Computed values for crystals that contain lithium: band gap and effective electron mass

The table summarizes PBEsol results from the unnamed code for the band gap and effective electron mass of 9 crystals that contain lithium.

```
crystal             band gap (eV)  electron mass (mₑ)
Li3Al2GaO6 (Cm)               1.5                0.38
Li3AlGa2O6 (Cm)               1.2                0.34
NaLiCO3 (P6_3/mmc)            3.1                0.74
Li6SiSn2F18 (P3)              5.5                0.97
Li2GeF6 (P321)                6.3                0.83
Li6Si2SnF18 (P3)              6.0                1.54
Na3LiC2O6 (P-6m2)             3.1                0.67
NaLi3C2O6 (P-3m1)             3.3                0.82
Li9Sb2As (Immm)               0.8                0.38
```

Broadly, crystals with a larger effective electron mass also tend to have a larger band gap. Not every crystal follows this pattern. Compare Li6SiSn2F18 and Li2GeF6, whose effective electron mass values are 0.97 mₑ and 0.83 mₑ, respectively. Although the effective electron mass of Li6SiSn2F18 is larger, its band gap (5.5 eV) is smaller than that of Li2GeF6 (6.3 eV). On average, the band gap comes to 5.9 eV for the 3 crystals that contain fluorine and to 2.2 eV for the others. With an effective electron mass of 0.83 mₑ for Li2GeF6 and 0.82 mₑ for NaLi3C2O6, the two are almost alike in this respect, but their band gap is quite different: 6.3 eV against 3.3 eV.